## Elemental crystals: Fermi velocity and density of states near the Fermi level

For 8 elemental crystals, the table reports the Fermi velocity and density of states near the Fermi level. These are calculated values: Elk was used with WC+SOC throughout. The geometries were not relaxed with the method used for the values here, but with r2SCAN.

```
crystal      mean Fermi velocity (×10⁵ m/s)  DOS within 0.2 eV of the Fermi level (states/eV per atom)
Ti (hcp)                               2.44                                                        1.2
Co (fcc)                               3.54                                                        1.2
Ni (fcc)                               2.81                                                        1.6
Pt (bcc)                               5.75                                                        1.0
Te (Pm-3m)                            14.17                                                        0.6
Sn (I4/mmm)                           14.45                                                        0.6
Pt (fcc)                               4.00                                                        1.6
In (bcc)                              14.60                                                        0.5
```

The Fermi velocity and the density of states near the Fermi level tend to run in opposite directions here: a higher Fermi velocity usually comes with a lower density of states near the Fermi level. Pt (fcc) and Ti go against this tendency. The Fermi velocity of Pt (fcc) (4.00 ×10⁵ m/s) is higher than that of Ti (2.44 ×10⁵ m/s), yet its density of states near the Fermi level (1.6 states/eV per atom) is higher than the density of states near the Fermi level of Ti (1.2 states/eV per atom).